Crystals of three elements: maximum zone-centre phonon frequency without LO shift, density of states near the Fermi level, volume per atom and Fermi velocity

The table lists the maximum zone-centre phonon frequency without LO shift, density of states near the Fermi level, volume per atom and Fermi velocity of 12 crystals of three elements, calculated with PBE in SIESTA.

\begin{tabular}{lrrrrr}
\hline
crystal & structure & max. phonon at Γ, no LO shift (cm⁻¹) & DOS within 0.2 eV of the Fermi level (states/eV per atom) & volume per atom (Å³) & mean Fermi velocity (×10⁵ m/s) \\
\hline
CdCoO2 & P-4m2 & 433.46 & 0.5 & 13.935 & 1.480 \\
NiCuPt & half-Heusler & 242.18 & 1.5 & 14.922 & 1.674 \\
ZnCuO2 & P3m1 & 471.80 & 0.7 & 12.048 & 2.054 \\
CdNiSe2 & R3m & 213.50 & 0.7 & 24.816 & 2.945 \\
NiPtRu2 & P2/m & 237.36 & 1.6 & 13.658 & 2.979 \\
NiCuRu2 & R-3m & 245.05 & 1.3 & 12.827 & 3.056 \\
LaPtSb & P-6m2 & 182.80 & 0.4 & 26.092 & 3.657 \\
GePb2C & P-4m2 & 404.03 & 0.4 & 26.841 & 4.046 \\
TiMoN2 & R-3m & 580.29 & 0.6 & 9.905 & 5.259 \\
Cd2SbBr & R-3m & 116.08 & 0.3 & 28.088 & 7.173 \\
CdAg2Sn & P3m1 & 152.24 & 0.3 & 21.530 & 9.428 \\
Al2CdCu & P-3m1 & 276.36 & 0.4 & 19.251 & 9.955 \\
\hline
\end{tabular}

Where the volume per atom is larger, the maximum zone-centre phonon frequency without LO shift is usually lower. GePb2C and NiPtRu2 do not follow this: GePb2C has the larger volume per atom (26.841 Å³ against 13.658 Å³), but its maximum zone-centre phonon frequency without LO shift is higher (404.03 cm⁻¹ against 237.36 cm⁻¹). CdCoO2 versus NiCuRu2 is a further counterexample: the volume per atom is larger for CdCoO2 (13.935 Å³ against 12.827 Å³), whereas the maximum zone-centre phonon frequency without LO shift is higher for CdCoO2 (433.46 cm⁻¹ against 245.05 cm⁻¹). TiMoN2 has the highest maximum zone-centre phonon frequency without LO shift in the table (580.29 cm⁻¹), and Cd2SbBr has the lowest maximum zone-centre phonon frequency without LO shift (116.08 cm⁻¹).